This table covers 10 crystals that contain selenium. It gives their density and volume per atom, calculated with PBE. The program was the unnamed code. The mass column needs no calculation. The formula fixes it.

\begin{tabular}{lrrrr}
\hline
crystal & structure & density (g/cm³) & mean atomic mass (u) & volume per atom (Å³) \\
\hline
WSe & NiAs type & 13.2 & 131.4 & 16.52 \\
Mg5Se2 & R-3m & 2.8 & 39.9 & 23.95 \\
Mo2Se5 & P2\_1/m & 5.5 & 83.8 & 25.42 \\
Au2PtSe4 & P-6m2 & 8.3 & 129.3 & 26.00 \\
Cd3SeS2 & P3m1 & 4.9 & 80.1 & 27.22 \\
ZnCd2Se3 & I-4m2 & 5.3 & 87.9 & 27.55 \\
Cd2Se5 & I4/m & 5.3 & 88.5 & 27.66 \\
ZrNbSe3 & P6/mmm & 4.7 & 84.2 & 29.75 \\
Na3YbGeSe & P4mm & 3.6 & 65.6 & 29.85 \\
Bi2Se3 & Cmmm & 6.9 & 131.0 & 31.43 \\
\hline
\end{tabular}

The volume per atom is largest for Bi2Se3, 31.43 Å³, and smallest for WSe, 16.52 Å³. Sorting by density gives no clear order in the volume per atom. Density follows from two numbers: the mean atomic mass and the volume per atom. Their ratio, in u per Å³, times 1.6605 gives g/cm³.